### Computed band gap and volume per atom of selected crystals that contain sulfur

This table collects calculated band gap and volume per atom for 16 crystals that contain sulfur. The calculations were carried out in SIESTA with vdW-DF-cx. The mean atomic mass was not calculated but simply worked out from each formula.

```json
[
  {"crystal": "Hg2TeS (R-3m)", "mean atomic mass (u)": 140.2, "band gap (eV)": 0.0, "volume per atom (Å³)": 23.4},
  {"crystal": "Bi4SeS5 (P2_1/m)", "mean atomic mass (u)": 107.5, "band gap (eV)": 0.9, "volume per atom (Å³)": 25.0},
  {"crystal": "PbSnS2 (P4mm)", "mean atomic mass (u)": 97.5, "band gap (eV)": 0.2, "volume per atom (Å³)": 25.1},
  {"crystal": "Ta2Se3S2 (C2/m)", "mean atomic mass (u)": 94.7, "band gap (eV)": 0.0, "volume per atom (Å³)": 21.8},
  {"crystal": "Cs2Y2Hg2SeS5 (Amm2)", "mean atomic mass (u)": 90.3, "band gap (eV)": 2.0, "volume per atom (Å³)": 28.2},
  {"crystal": "Zn3Cd3Te2Se2S2 (Pm)", "mean atomic mass (u)": 84.2, "band gap (eV)": 0.6, "volume per atom (Å³)": 26.6},
  {"crystal": "NbWSe2S2 (P-6m2)", "mean atomic mass (u)": 83.1, "band gap (eV)": 0.0, "volume per atom (Å³)": 19.7},
  {"crystal": "V3Au2TeS6 (P-62m)", "mean atomic mass (u)": 72.2, "band gap (eV)": 0.0, "volume per atom (Å³)": 17.2},
  {"crystal": "ZrSeS (P6_3mc)", "mean atomic mass (u)": 67.4, "band gap (eV)": 0.5, "volume per atom (Å³)": 23.8},
  {"crystal": "GaIn3S6 (R3)", "mean atomic mass (u)": 60.7, "band gap (eV)": 0.2, "volume per atom (Å³)": 21.6},
  {"crystal": "VWMoS6 (Cm)", "mean atomic mass (u)": 58.1, "band gap (eV)": 0.0, "volume per atom (Å³)": 17.1},
  {"crystal": "V3Ag2TeS6 (P-62m)", "mean atomic mass (u)": 57.4, "band gap (eV)": 0.0, "volume per atom (Å³)": 17.4},
  {"crystal": "ZnS (NiAs type)", "mean atomic mass (u)": 48.7, "band gap (eV)": 0.6, "volume per atom (Å³)": 16.2},
  {"crystal": "GaAsP2S6 (R3)", "mean atomic mass (u)": 39.9, "band gap (eV)": 0.8, "volume per atom (Å³)": 22.0},
  {"crystal": "NaLiNbS2 (P3m1)", "mean atomic mass (u)": 37.4, "band gap (eV)": 0.0, "volume per atom (Å³)": 19.6},
  {"crystal": "Ti2CS (P6_3/mmc)", "mean atomic mass (u)": 35.0, "band gap (eV)": 0.0, "volume per atom (Å³)": 12.3}
]
```

The volume per atom ranges from 12.3 Å³ for Ti2CS up to 28.2 Å³ for Cs2Y2Hg2SeS5. Broadly speaking, the mean atomic mass and the volume per atom rise together, though there are some exceptions.

V3Au2TeS6 goes against this. Its mean atomic mass is higher than that of GaAsP2S6 (72.2 u against 39.9 u), yet its volume per atom is smaller (17.2 Å³ against 22.0 Å³). Likewise, Hg2TeS has a higher mean atomic mass than Cs2Y2Hg2SeS5 (140.2 u and 90.3 u respectively), but the volume per atom of Hg2TeS is smaller, with 23.4 Å³ against 28.2 Å³. Whether each of these crystals can be made is not something this type of calculation can show, and some of them exist only on paper.